Listed below are 19 crystals that contain nickel with their density and volume per atom. The values were calculated in VASP 6.6.1 at the PBE level. No calculation was needed for the mean atomic mass, which followed from the formula.

| crystal | mean atomic mass (u) | density (g/cm³) | volume per atom (Å³) |
|---|---|---|---|
| NiH2Cl (Amm2) | 24 | 2.53 | 15.80 |
| Ni3H2 (P-3m1) | 36 | 8.09 | 7.31 |
| Ni2Cl (cubic Laves) | 51 | 5.81 | 14.56 |
| Ni2Os (P6/mmm) | 103 | 14.22 | 11.97 |
| NiTe (NiAs type) | 93 | 8.34 | 18.55 |
| GaNi (CsCl type) | 64 | 8.57 | 12.44 |
| NiCu5 (P-62m) | 63 | 8.84 | 11.79 |
| Ni3I (Cu3Au type) | 76 | 9.08 | 13.85 |
| V3NiMo (Pm-3m) | 61 | 5.73 | 17.83 |
| Ca3Ni (Cu3Au type) | 45 | 2.56 | 28.97 |
| TiAl3Ni2 (P4/mmm) | 41 | 5.06 | 13.47 |
| SmNiC2 (Amm2) | 58 | 7.32 | 13.22 |
| Al6NiPt5 (P4/mmm) | 100 | 11.45 | 14.45 |
| AlNi5 (C2/m) | 53 | 7.77 | 11.41 |
| NiSi (Pnma) | 43 | 5.89 | 12.24 |
| Ni2S3 (P-3m1) | 43 | 4.51 | 15.71 |
| Al4Ni (P-3m1) | 33 | 3.69 | 15.00 |
| Ni3Mo2Si (Cmmm) | 66 | 7.58 | 14.46 |
| AlNi (P-1) | 43 | 5.70 | 12.48 |

The calculated density was highest for Ni2Os (14.22 g/cm³) and lowest for NiH2Cl (2.53 g/cm³). Crystals with a higher density mostly had a higher mean atomic mass as well. Ni3H2 and V3NiMo went against this. With a density of 8.09 g/cm³, Ni3H2 exceeded V3NiMo, at 5.73 g/cm³, yet the mean atomic mass of Ni3H2 was 36 u and thus lower than the 61 u of V3NiMo. V3NiMo was less dense than Ni3H2 despite its heavier atoms. Its volume per atom of 17.83 Å³, against 7.31 Å³ for Ni3H2, accounted for this. A further exception was found for TiAl3Ni2 and Ca3Ni: TiAl3Ni2 had the higher density (5.06 g/cm³ against 2.56 g/cm³), yet its mean atomic mass was lower than that of Ca3Ni (41 u against 45 u). Compared with TiAl3Ni2, Ca3Ni had heavier atoms but a larger volume per atom (28.97 Å³ against 13.47 Å³), and this made it the less dense of the two.